Notes on band gap, mean nearest-neighbour distance and density of crystals of space group P2_1/c

This table holds the band gap, mean nearest-neighbour distance and density of 14 crystals of space group P2_1/c, calculated with r2SCAN in the unnamed code.

```
crystal,band gap (eV),mean nearest-neighbour distance (Å),density (g/cm³)
SiO2,6.44,1.608,2.59
MoO3,1.96,1.764,4.46
K2CO3,4.57,1.769,2.47
ScAl2InO6,2.78,1.835,4.72
ZnGeN2,2.06,1.888,5.77
AuO,0.31,2.013,11.98
HfNbO4,0.00,2.049,7.60
ScTaPb2O6,3.03,2.119,9.16
La2ScInO6,4.81,2.166,6.47
CoAs2,0.23,2.327,7.54
NiPtGe2,0.00,2.389,11.16
RhAs2,0.43,2.437,8.01
IrAs2,0.90,2.442,10.73
TaInSe2S2,0.00,2.501,6.60
```

As a rule in this table, a larger mean nearest-neighbour distance goes together with a higher density. One pair that does not fit is TaInSe2S2 (mean nearest-neighbour distance 2.501 Å, density 6.60 g/cm³) and AuO (mean nearest-neighbour distance 2.013 Å, density 11.98 g/cm³). The mean nearest-neighbour distance of TaInSe2S2 is larger, and still its density is lower.

In the series CoAs2 2.327 Å, RhAs2 2.437 Å, IrAs2 2.442 Å, where one element is replaced by the next one down its group, the mean nearest-neighbour distance increases each time. The mean nearest-neighbour distance ranges from 1.608 Å for SiO2 to 2.501 Å for TaInSe2S2.